**Crystals that contain caesium: minimum direct gaps**

The table lists the minimum direct gaps of 12 crystals that contain caesium, calculated with PBEsol in FLEUR MaX-R8.1. Structural relaxation was performed with r2SCAN before the property calculations. Unlike the other columns, the mean atomic mass follows from the chemical formula rather than from calculation.

| crystal | structure | minimum direct gap (eV) | mean atomic mass (u) |
|---|---|---|---|
| Cs2GeH6 | Fm-3m | 1.824 | 38.3 |
| CsMgBiH6 | P3m1 | 2.915 | 41.4 |
| Cs2NiF6 | Fm-3m | 1.836 | 48.7 |
| Cs2LiYCl6 | Fm-3m | 4.822 | 57.4 |
| Cs2TiCl6 | Fm-3m | 2.237 | 58.5 |
| Cs2GeCl6 | Fm-3m | 2.196 | 61.2 |
| Cs2SnCl6 | Fm-3m | 2.640 | 66.4 |
| Cs2O | R-3m | 1.447 | 93.9 |
| Cs2Pb2O3 | R-3m | 1.277 | 104.0 |
| CsPbBr3 | cubic perovskite | 1.575 | 116.0 |
| Cs2TeI6 | Fm-3m | 1.623 | 128.3 |
| CsPbI3 | cubic perovskite | 1.342 | 144.2 |

In most cases the mean atomic mass is lower where the minimum direct gap is larger. For Cs2SnCl6 and Cs2GeH6 the trend does not hold: Cs2SnCl6 has the larger minimum direct gap (2.640 eV, 1.824 eV for Cs2GeH6), and its mean atomic mass of 66.4 u is higher than the 38.3 u of Cs2GeH6. Cs2TiCl6 and Cs2NiF6 also depart from the trend. Cs2TiCl6 has the larger minimum direct gap (2.237 eV against 1.836 eV), but its mean atomic mass is higher than that of Cs2NiF6 (58.5 u against 48.7 u). Among the listed crystals, minimum direct gap is largest for Cs2LiYCl6 (4.822 eV) and smallest for Cs2Pb2O3 (1.277 eV).